In this example, GPAW 26.7.0 and PBE0@PBE were used to calculate the band gap, ionisation energy and electron affinity for 13 films with (11-20) faces, and the results are collected in the table below. One detail to keep in mind is that the crystal structures were relaxed with PBE before these calculations were made.

```
crystal              crystal structure                    film  band gap (eV)  ionisation energy (eV)  electron affinity (eV)
LiBC(11-20)                   P6_3/mmc                   5.5 Å            2.0                    4.78                    2.79
CaCd2As2(11-20)                  P-3m1                   8.9 Å            1.5                    4.91                    3.39
SnPbTeSe(11-20)                    R3m                   8.9 Å            1.9                    5.25                    3.35
SiGe(11-20)                   wurtzite         9.9 Å, H-capped            2.6                    5.29                    2.70
La2SO2(11-20)                    P-3m1                   8.1 Å            4.5                    5.32                    0.82
LaLuO3(11-20)                     P3m1                   3.8 Å            5.2                    6.21                    1.03
Al2GaAsP2(11-20)                  P3m1                   5.9 Å            1.8                    6.28                    4.49
ZnCdTe2(11-20)                     R3m                   4.5 Å            3.6                    6.30                    2.75
AlBN2(11-20)                      P3m1                   8.6 Å            4.6                    6.39                    1.77
InAlN2(11-20)                     P3m1                  10.0 Å            2.6                    6.42                    3.80
NaYS2(11-20)                      R-3m                   4.0 Å            4.9                    6.74                    1.85
CdS(11-20)                    wurtzite                   6.3 Å            3.6                    7.13                    3.53
Sr3Hg2PbCl12(11-20)                  –  8 Å, Hg at the surface            4.3                    7.58                    3.32
```

As a general pattern, the band gap tends to be smaller where the electron affinity is larger. Some crystals may not follow it. Not every pair follows it. Compare CdS(11-20) and LiBC(11-20): the electron affinity of CdS(11-20) is 3.53 eV, that of LiBC(11-20) is 2.79 eV, but for the band gap we find 3.6 eV for CdS(11-20) and 2.0 eV for LiBC(11-20), so the band gap of CdS(11-20) is larger. For a further exception, take Sr3Hg2PbCl12(11-20) and SiGe(11-20). You would expect Sr3Hg2PbCl12(11-20), with the larger electron affinity of 3.32 eV against 2.70 eV, to follow the trend. Its band gap, however, is larger: 4.3 eV for Sr3Hg2PbCl12(11-20) compared with 2.6 eV for SiGe(11-20). Look at LiBC(11-20) next to ZnCdTe2(11-20). Both have about the same electron affinity (2.79 eV against 2.75 eV), but the band gap is 2.0 eV for LiBC(11-20) and 3.6 eV for ZnCdTe2(11-20). On average, the band gap is 4.3 eV for the 3 crystals that contain sulfur and 3.0 eV for the remaining ones. The largest band gap belongs to LaLuO3(11-20), at 5.2 eV. At the other end sits CaCd2As2(11-20), whose band gap of 1.5 eV is the smallest in the table.